### Calculated band gap and electron affinity of films that contain oxygen

Calculated values of band gap and electron affinity are tabulated for 20 films that contain oxygen. The method is LDA and the program GPAW 26.7.0. Structural relaxation had been carried out beforehand with r2SCAN.

| crystal | crystal structure | film | band gap (eV) | electron affinity (eV) |
|---|---|---|---|---|
| KClO3(11-20) | R3m | 17.1 Å | 5.2 | 1.3 |
| BaSrO2(11-20) | P-6m2 | 9.1 Å | 1.0 | 1.4 |
| BaO(001) | rock salt | 13.7 Å | 2.0 | 1.5 |
| LaLuO3(11-20) | P3m1 | 7.5 Å | 2.8 | 1.7 |
| CsClO4(001) | F-43m | 12.1 Å | 5.4 | 1.8 |
| SrSO3(010) | P2_1/m | 7.9 Å | 3.8 | 2.1 |
| BaTeO3(001) | P2_1/m | 13.5 Å | 2.7 | 2.7 |
| YPO4(110) | I4_1/amd | 12.2 Å | 4.7 | 2.9 |
| MgO(11-20) | wurtzite | 13.2 Å | 3.1 | 2.9 |
| ZrHfO4(010) | Pmmn | 3.6 Å | 3.5 | 3.1 |
| MgGeO2(001) | Pnma | 5.0 Å | 2.9 | 3.3 |
| Sr2ZrTiO6(100) | I4/m | 11.2 Å | 2.9 | 3.6 |
| PbSO3(010) | P2_1/m | 8.1 Å | 2.3 | 3.6 |
| ScAl2GaO6(10-10) | P-3m1 | 10.9 Å | 2.4 | 3.9 |
| ZrGeO4(001) | I4_1/a | 7.9 Å | 3.7 | 4.1 |
| HfSnO4(001) | P2_1/c | 8.0 Å | 2.2 | 4.7 |
| Al2SiGeO7(010) | Cm | 7.8 Å | 2.8 | 4.8 |
| SiO2(001) | C2/c | 13.7 Å | 2.1 | 5.0 |
| Ta2O5(001) | C2/c | 8.0 Å | 2.9 | 5.7 |
| GeSnO4(100) | P-42_1m | 4.6 Å | 2.4 | 6.1 |

CsClO4(001) has the largest band gap in the table (5.4 eV) and BaSrO2(11-20) the smallest (1.0 eV). No consistent trend connects the electron affinity with the band gap in the table. For the 3 crystals that contain barium, the mean band gap is 1.9 eV. The remaining crystals give 3.2 eV.